# Calculated density of states near the Fermi level and work function of films with (010) faces

The following table contains calculated density of states near the Fermi level and work function for 13 films with (010) faces. The calculations used WC as implemented in SIESTA. The structures used here had been relaxed previously with a separate method, PBEsol.

| crystal | crystal structure | film | DOS within 0.2 eV of the Fermi level (states/eV per atom) | work function (eV) |
|---|---|---|---|---|
| TaVH(010) | Cm | 6.4 Å | 0.9 | 3.27 |
| TiSi(010) | Cmmm | 16.4 Å | 0.6 | 3.38 |
| SrCaNi4As4(010) | C2/m | 4.1 Å | 0.6 | 3.73 |
| Hf2TiC3(010) | Immm | 9.0 Å | 0.2 | 4.06 |
| TaNbVWO8(010) | Imm2 | 10.2 Å | 0.5 | 4.12 |
| TiAl3NiPt(010) | Amm2 | 7.8 Å | 0.6 | 4.22 |
| NbSb2(010) | C2/m | 7.2 Å | 0.6 | 4.30 |
| Ti2TaMo3(010) | Cmmm | 6.9 Å | 1.2 | 4.38 |
| Al2Ni3Cu4(010) | – | 11 Å, Al at the surface | 0.6 | 4.51 |
| Ru2AsP(010) | Pmn2_1 | 5.6 Å | 1.1 | 4.57 |
| Ni3Cu4Ag2(010) | – | 11 Å, Ag at the surface | 0.7 | 4.69 |
| AgAu2(010) | Immm | 6.1 Å | 0.3 | 4.91 |
| TiRuO4(010) | – | 13 Å, O at the surface | 0.5 | 5.56 |

The density of states near the Fermi level ranges from 0.2 states/eV per atom for Hf2TiC3(010) to 1.2 states/eV per atom for Ti2TaMo3(010). For these crystals, the density of states near the Fermi level and the work function appear unrelated.